### Calculated maximum atomic spin moment, formation energy and volume per atom of crystals that contain cobalt

The table below lists the maximum atomic spin moment, formation energy and volume per atom of 7 crystals that contain cobalt, calculated with PBE in VASP 6.6.1. Unlike the other columns, the mean atomic mass requires no calculation, as it is fixed by the formula.

| crystal | mean atomic mass (u) | max. spin moment of an atom (μB) | formation energy (eV/atom) | volume per atom (Å³) |
|---|---|---|---|---|
| CoAg2Au (Pmm2) | 118 | 1.85 | 0.242 | 16.28 |
| Co3Ir (Cmmm) | 92 | 1.85 | 0.037 | 11.99 |
| LuCo2B (P6_222) | 76 | 0.00 | -0.383 | 12.72 |
| MnFeCo3Ni3 (P4mm) | 58 | 3.12 | -0.031 | 11.21 |
| ZrTi7Co8 (I4/mmm) | 56 | 0.93 | -0.369 | 13.64 |
| YAl2Co9 (I4_1/amd) | 56 | 1.30 | -0.191 | 12.70 |
| Ca3Co13B2 (P6/mmm) | 50 | 1.74 | -0.034 | 13.04 |

In terms of formation energy, the extremes are CoAg2Au (0.242 eV/atom) and LuCo2B (-0.383 eV/atom). There is a broad tendency for a larger maximum atomic spin moment to go with a higher formation energy. For MnFeCo3Ni3 and CoAg2Au the pattern is reversed: MnFeCo3Ni3 has the larger maximum atomic spin moment (3.12 μB vs 1.85 μB) but the lower formation energy (-0.031 eV/atom vs 0.242 eV/atom).